### Computed Young's modulus, elastic constant C12 and band gap of selected crystals with the fluorite structure

CP2K 2026.2 calculations at the PBEsol level gave the Young's modulus, elastic constant C12 and band gap of 11 crystals with the fluorite structure shown in the table.

```
crystal  Young's modulus (GPa)  C12 (GPa)  band gap (eV)
AgSn2                       16       50.9            0.0
PbCl2                       33       27.0            3.2
BaCl2                       34       21.0            5.3
SrCl2                       39       20.2            5.1
HgF2                        46       75.3            0.7
PdSn2                       59       66.0            0.0
BaF2                        60       43.8            6.7
RhSn2                       77       77.9            0.0
IrSn2                       98       87.5            0.0
NiSi2                      147      133.8            0.0
CeO2                       209      111.6            2.0
```

The Young's modulus and the elastic constant C12 tend to increase together: crystals with a higher Young's modulus mostly have a higher elastic constant C12. One exception is SrCl2. Its Young's modulus is higher than that of AgSn2 (39 GPa against 16 GPa), but its elastic constant C12, 20.2 GPa, is lower than that of AgSn2, 50.9 GPa. For the 3 crystals that contain chlorine, the mean Young's modulus is 35 GPa. The rest have a mean of 89 GPa. CeO2 has the highest Young's modulus (209 GPa) and AgSn2 the lowest (16 GPa).